Crystals of space group Cm and their calculated maximum zone-centre phonon frequency without LO shift and Young's modulus

The following table presents calculated values of the maximum zone-centre phonon frequency without LO shift and Young's modulus for 12 crystals of space group Cm. The calculations were performed in LAMMPS with Stillinger-Weber. Whereas the other quantities were calculated, the mean atomic mass is fixed by the chemical formula. The present calculations say nothing about whether each crystal can be synthesised, and certain of them exist only on paper.

| crystal | max. phonon at Γ, no LO shift (cm⁻¹) | mean atomic mass (u) | Young's modulus (GPa) |
|---|---|---|---|
| CdHg2Te3 | 193.18 | 149.4 | 43 |
| Hg4Se3S | 331.30 | 133.9 | 54 |
| Cd6Te5Se | 227.65 | 116.0 | 55 |
| CdHg2Se3 | 241.38 | 125.1 | 59 |
| Zn4Cd4Te7S | 391.01 | 102.3 | 60 |
| Zn3Cd3Te5Se | 288.74 | 104.2 | 61 |
| HgCdSe2 | 245.94 | 117.7 | 64 |
| Cd4Te2SeS | 339.77 | 102.0 | 64 |
| Zn6Te5S | 404.15 | 88.5 | 68 |
| Cd3TeSeS | 353.94 | 96.0 | 73 |
| Cd4TeSe2S | 356.26 | 95.9 | 74 |
| CdHg2S3 | 362.83 | 101.6 | 77 |

Of the crystals in the table, CdHg2S3 has the highest Young's modulus (77 GPa) and CdHg2Te3 the lowest (43 GPa). Crystals with a higher Young's modulus tend to have a lower mean atomic mass, although the relation is not strict. CdHg2S3 departs from this tendency: its Young's modulus is higher than that of Zn6Te5S (77 GPa against 68 GPa), yet its mean atomic mass is higher (101.6 u against 88.5 u). Replacing one element by the next member of its group, as in CdHg2S3 77 GPa, CdHg2Se3 59 GPa, CdHg2Te3 43 GPa, lowers the Young's modulus at each step.